Results for maximum atomic spin moment, maximum shift of a host atom and maximum gap near the Fermi level of point defects in crystals that contain germanium

The table lists the maximum atomic spin moment, maximum shift of a host atom and maximum gap near the Fermi level of 6 point defects in crystals that contain germanium, as calculated with PBE in the unnamed code.

```
crystal     crystal structure                                               defect  max. spin moment of an atom (μB)  max. shift of a host atom (Å)  max. gap near the Fermi level (eV)
Zn2GeSnN4                  Pc           Zn vacancy (site 2 of 2), cell of 31 atoms                              0.29                            0.2                                0.71
Hf5GeN8                   I-4  N vacancy (next to 1 Ge and 2 Hf), cell of 27 atoms                              0.07                            0.2                                0.93
GeSnO4                   Cmmm                         Ge vacancy, cell of 23 atoms                              0.48                            0.3                                1.21
Si3Ge2SnN8                 Pm           Ge vacancy (site 1 of 2), cell of 27 atoms                              0.67                            0.2                                1.40
MgZnGe4O10               Amm2           Ge vacancy (site 2 of 2), cell of 47 atoms                              0.82                            1.0                                1.54
Si3Ge3N8                   Pm           Si vacancy (site 1 of 3), cell of 27 atoms                              0.32                            0.9                                2.10
```

The mean maximum shift of a host atom is 0.2 Å for the 3 crystals that contain tin and 0.7 Å for all others. A tendency is seen for the maximum shift of a host atom to rise with the maximum gap near the Fermi level: a larger maximum gap near the Fermi level mostly goes with a larger maximum shift of a host atom. This tendency is not followed by the Ge vacancy in Si3Ge2SnN8 and the Ge vacancy in GeSnO4. Although the Ge vacancy in Si3Ge2SnN8 has the larger maximum gap near the Fermi level (1.40 eV, compared with 1.21 eV for the Ge vacancy in GeSnO4), its maximum shift of a host atom of 0.2 Å is smaller than the 0.3 Å of the Ge vacancy in GeSnO4.